For 8 crystals of space group C2/c that contain oxygen, the Poisson's ratio and bulk modulus listed here were calculated with MACE-MPA-0, using MACE 0.3.16. The mean atomic mass in the table is not a result of the calculations but follows from the formula.

\begin{tabular}{lrrr}
\hline
crystal & mean atomic mass (u) & Poisson's ratio & bulk modulus (GPa) \\
\hline
Au2GeO2 & 100 & 0.36 & 56.34 \\
NbAg3O4 & 60 & 0.38 & 36.33 \\
BaNaCuO2 & 51 & 0.35 & 46.35 \\
NaLiAg2O2 & 46 & 0.34 & 52.32 \\
LuYSi2O7 & 39 & 0.31 & 143.56 \\
Ga2GeO5 & 37 & 0.32 & 144.89 \\
Ga2Ge2O7 & 36 & 0.27 & 88.92 \\
SiGe2SnO8 & 35 & 0.25 & 212.87 \\
\hline
\end{tabular}

Across the table, the bulk modulus is highest for SiGe2SnO8 (212.87 GPa) and lowest for NbAg3O4 (36.33 GPa). Broadly, the bulk modulus and the Poisson's ratio move in opposite directions, with some exceptions. One exception is Ga2GeO5: its bulk modulus is higher than that of Ga2Ge2O7 (144.89 GPa against 88.92 GPa), yet its Poisson's ratio, 0.32, is higher than that of Ga2Ge2O7, 0.27. The 4 crystals that contain germanium have a mean bulk modulus of 125.75 GPa, the others one of 69.64 GPa.